For 7 crystals that contain chlorine, the effective hole mass and band gap were calculated with PBE in CP2K and are given in the table. The calculations were based on structures previously relaxed with rev-vdW-DF2. The mean atomic mass is not a calculated result but follows from the formula. Band gaps calculated with PBE are usually smaller than measured ones.

```
crystal	structure	hole mass (mₑ)	mean atomic mass (u)	band gap (eV)
LaAgNCl	R3m	1.113	74	1.584
Cr2I3Cl3	Amm2	1.668	74	0.919
AgSbNCl	R3m	0.622	70	0.359
Ni2BrCl3	C2/m	1.019	51	0.891
HfCdCl6	R-3m	3.784	63	3.774
In2PCl	P-6m2	1.290	74	0.643
TiCdCl6	R-3m	3.495	47	1.833
```

A tendency is seen for the effective hole mass to be larger in crystals whose band gap is larger. LaAgNCl does not follow this tendency. Compared with Cr2I3Cl3, it has the larger band gap (1.584 eV against 0.919 eV), but the smaller effective hole mass (1.113 mₑ against 1.668 mₑ). HfCdCl6 has the largest effective hole mass of the table, 3.784 mₑ, and AgSbNCl the smallest, 0.622 mₑ.